Crystals that contain cobalt, with computed volume per atom and density

For 8 crystals that contain cobalt, the volume per atom and density were calculated with PET-OMAD-S, using UPET, and the results are collected in the following table.

\begin{tabular}{lrr}
\hline
crystal & volume per atom (Å³) & density (g/cm³) \\
\hline
ZrCoBi (half-Heusler) & 19.268 & 10.3 \\
Co3SiSn3 (Cm) & 16.162 & 8.2 \\
CoAuSi4 (R-3m) & 14.829 & 6.9 \\
CoNiGe2 (Pmc2\_1) & 12.891 & 8.5 \\
Co3NiSi8 (Cmmm) & 12.561 & 5.1 \\
TaNbCo6 (P4/mmm) & 11.552 & 11.3 \\
TaCo3 (Cu3Au type) & 11.549 & 12.9 \\
Na3In2CoO6 (C2/m) & 11.448 & 5.5 \\
\hline
\end{tabular}

If the crystals are sorted by density, the values of volume per atom show no recognisable trend. It is recalled that the density of a crystal is its mean atomic mass divided by its volume per atom. For masses in u and volumes in Å³, the result is multiplied by 1.6605 to give g/cm³. At one end of the range lies ZrCoBi, whose volume per atom of 19.268 Å³ is the largest in the table. At the other end lies Na3In2CoO6, with 11.448 Å³.